**Calculated mean nearest-neighbour distance and elastic constant C11 for crystals that contain iridium**

The table below lists the mean nearest-neighbour distance and elastic constant C11 of 9 crystals that contain iridium, as calculated with PET-OMat-S in UPET 0.3.1. The mean atomic mass follows from the formula and is therefore not a calculated result.

```
crystal      structure  mean nearest-neighbour distance (Å)  C11 (GPa)  mean atomic mass (u)
Ir7W             Fm-3m                                 2.75      548.3                 191.2
Ni3Ag4Ir           R3m                                 2.64      245.2                 100.0
NiPd2IrGe2       P-4m2                                 2.45      196.9                 101.5
NiIr11           P-6m2                                 2.70      545.5                 181.1
HfIr3       Cu3Au type                                 2.80      415.0                 188.8
GaCu2Ir        Heusler                                 2.58      146.3                  97.3
MgIr3N           Pm-3m                                 2.22      351.0                 123.0
Li2IrWO6           R-3                                 1.96      256.3                  48.6
CoIrSi4           R-3m                                 2.34      223.8                  60.6
```

Ir7W shows the highest elastic constant C11 in the table (548.3 GPa), while the lowest belongs to GaCu2Ir (146.3 GPa). In general, a higher mean atomic mass goes together with a higher elastic constant C11. An exception is NiPd2IrGe2. Its mean atomic mass of 101.5 u exceeds the 48.6 u of Li2IrWO6, but its elastic constant C11, 196.9 GPa, is lower than that of Li2IrWO6, 256.3 GPa.